I calculated the outward shift of the neighbours, defect formation energy and maximum shift of a host atom for 9 tantalum vacancies with PBE, using the unnamed code, and put the results in the table below.

| crystal | crystal structure | defect | mean outward shift of neighbours (Å) | defect formation energy (eV) | max. shift of a host atom (Å) |
|---|---|---|---|---|---|
| TaV2 | cubic Laves | Ta vacancy, cell of 23 atoms | 0.046 | 5.39 | 0.077 |
| Ta2VN3 | P3 | Ta vacancy (site 4 of 4), cell of 35 atoms | 0.059 | 4.19 | 0.177 |
| Ta2AsP | Imm2 | Ta vacancy (next to 4 As and 2 P), cell of 35 atoms | −0.068 | 3.41 | 0.086 |
| Ta3NbN4 | Cmm2 | Ta vacancy (site 1 of 2), cell of 31 atoms | 0.110 | 3.35 | 0.143 |
| Ta2Ag | Cmmm | Ta vacancy (14-fold site), cell of 35 atoms | −0.059 | 2.30 | 0.306 |
| Sc5Ta5Ge6 | Pm | Ta vacancy (site 1 of 4), cell of 31 atoms | −0.076 | 1.73 | 0.183 |
| Ti3TaSi4 | Pmmm | Ta vacancy, cell of 31 atoms | −0.066 | 1.26 | 0.094 |
| TaAsBr | – | Ta vacancy, sheet, cell of 35 atoms | −0.001 | 0.92 | 0.160 |
| TaWN2 | Pmm2 | Ta vacancy (site 1 of 2), cell of 23 atoms | 0.091 | 0.48 | 0.126 |

As far as this table goes, the maximum shift of a host atom doesn't follow the outward shift of the neighbours in any consistent way. The outward shift of the neighbours ranges from −0.076 Å for the Ta vacancy in Sc5Ta5Ge6 up to 0.110 Å for the Ta vacancy in Ta3NbN4. Taking the 3 crystals that contain nitrogen as one group, their mean outward shift of the neighbours is 0.087 Å, while the other crystals average −0.037 Å.

The defects are neutral, and their energies refer to atoms exchanged with the pure elements.